## Substitution energy and change in volume per atom across point defects in crystals that contain zirconium

The table collects PBE+D3(BJ) results from VASP 6.6.1 for the substitution energy and change in volume per atom of 13 point defects in crystals that contain zirconium.

```
crystal      crystal structure                                                               defect  substitution energy (eV)  change in volume (%)
ZrSnSe2S2                 P3m1                                            N-doped, cell of 24 atoms                     3.002                 -3.17
Zr2HfSe4S2                P3m1                                           Bi-doped, cell of 36 atoms                     2.473                  0.59
ZrHfTi2Se8                P2/m                                            P-doped, cell of 24 atoms                     1.650                 -1.63
ZrS2                 CdI2 type                                           Te-doped, cell of 27 atoms                     1.337                  2.57
ZrTiTe4                   P2/m                                            V-doped, cell of 24 atoms                     1.326                 -0.60
ZrSnSeS3                  P3m1                                           Bi-doped, cell of 24 atoms                     1.214                  1.41
ZrHfSnSe6                 P3m1                                           Te-doped, cell of 36 atoms                     0.827                  0.95
ZrHfTe3Se                 P3m1                                           As-doped, cell of 36 atoms                     0.789                 -0.79
ZrSnS4                    P2/m                                           Se-doped, cell of 24 atoms                     0.307                  1.06
ZrTiSe4                   P2/m  La-doped, +2.4% biaxial strain in the (100) plane, cell of 24 atoms                     0.219                 -0.09
ZrHfSe4                  P-3m1                                            I-doped, cell of 36 atoms                     0.025                  1.08
Zr2HfSe6                 P-3m1                                           Sc-doped, cell of 36 atoms                    -0.018                 -1.15
ZrHf3Te3Se5                 Pm                                           Cl-doped, cell of 24 atoms                    -0.544                 -0.47
```

Across the table, the substitution energy does not follow the change in volume per atom in any clear way.